### Results for crystals that contain tantalum: elastic constant C13, shear modulus and volume per atom

This table gives computed elastic constant C13, shear modulus and volume per atom for 9 crystals that contain tantalum. The calculations used SevenNet-0 as implemented in SevenNet. We list the mean atomic mass for reference. It derives from the formula, not from the calculations.

| crystal | C13 (GPa) | shear modulus (GPa) | mean atomic mass (u) | volume per atom (Å³) |
|---|---|---|---|---|
| TaB2 (P6_3/mmc) | 192.70 | 128 | 68 | 9.866 |
| Li2TaSbO6 (R3) | 89.09 | 89 | 41 | 10.775 |
| Li2TaSbO6 (R-3) | 94.87 | 90 | 41 | 10.835 |
| TaCo6Mo (P4/mmm) | 206.69 | 66 | 79 | 11.885 |
| LiTaNbAgO6 (R3) | 66.98 | 38 | 48 | 12.044 |
| YTaO4 (I4_1md) | 120.16 | 61 | 56 | 13.567 |
| TaNbP2 (P-3m1) | 166.95 | 46 | 84 | 16.118 |
| TaAs (I4_1md) | 122.52 | 49 | 128 | 17.687 |
| TaAg4 (I4/m) | 106.80 | 20 | 122 | 17.886 |

TaB2 has the highest shear modulus in the table, at 128 GPa. TaAg4 has the lowest, at 20 GPa. Crystals with a higher shear modulus tend to have a smaller volume per atom. The trend is not strict. The trend does not hold for TaAs and LiTaNbAgO6. TaAs has a shear modulus of 49 GPa, which is higher than the 38 GPa of LiTaNbAgO6. Its volume per atom of 17.687 Å³ is still larger than the 12.044 Å³ of LiTaNbAgO6.